# Table of maximum gap near the Fermi level and maximum atomic spin moment for point defects in crystals that contain tin

For 12 point defects in crystals that contain tin, the table gives the maximum gap near the Fermi level and maximum atomic spin moment calculated with LDA in SIESTA. All calculations start from structures relaxed with PBE.

| crystal | crystal structure | defect | max. gap near the Fermi level (eV) | max. spin moment of an atom (μB) |
|---|---|---|---|---|
| SiGeSnN4 | Pm | Sn vacancy (site 1 of 2), cell of 27 atoms | 0.83 | 0.8 |
| GeSn2N4 | Pm | C-doped, cell of 28 atoms | 0.25 | 0.7 |
| ZnSnO3 | R-3 | Zn vacancy, cell of 39 atoms | 1.37 | 0.2 |
| RbKSn2O3 | R-3m | Sn vacancy, cell of 27 atoms | 1.96 | 0.0 |
| ZnCdGeSnO6 | R3 | Ge vacancy, cell of 39 atoms | 0.88 | 0.5 |
| MgZnSn2O6 | R3 | Sn vacancy (site 2 of 2), cell of 39 atoms | 1.38 | 0.6 |
| Mg2SiSnN4 | I-4 | B-doped, cell of 32 atoms | 1.98 | 0.2 |
| SnSiO4 | Cmmm | 6.25% N, +3% biaxial strain in the (010) plane | 0.61 | 0.7 |
| Cd2Sn3O8 | C2/m | Cd-on-Sn antisite (site 2 of 2), cell of 26 atoms | 0.65 | 0.3 |
| LiInSnO4 | Pmc2_1 | Li vacancy, cell of 27 atoms | 1.49 | 0.5 |
| ZnCdSn2O6 | R3 | Sn vacancy (site 2 of 2), cell of 39 atoms | 0.70 | 0.6 |
| SnS2 | Fd-3m | Sn vacancy, cell of 47 atoms | 0.37 | 0.6 |

Where the maximum gap near the Fermi level is larger, the maximum atomic spin moment tends to be smaller. Against the tendency, the Sn vacancy in SiGeSnN4 has a larger maximum gap near the Fermi level than the Sn vacancy in SnS2 (0.83 eV against 0.37 eV) and still a maximum atomic spin moment that is larger, 0.8 μB against 0.6 μB. Of all entries, B-doped Mg2SiSnN4 has the largest maximum gap near the Fermi level, at 1.98 eV, and C-doped GeSn2N4 the smallest, at 0.25 eV.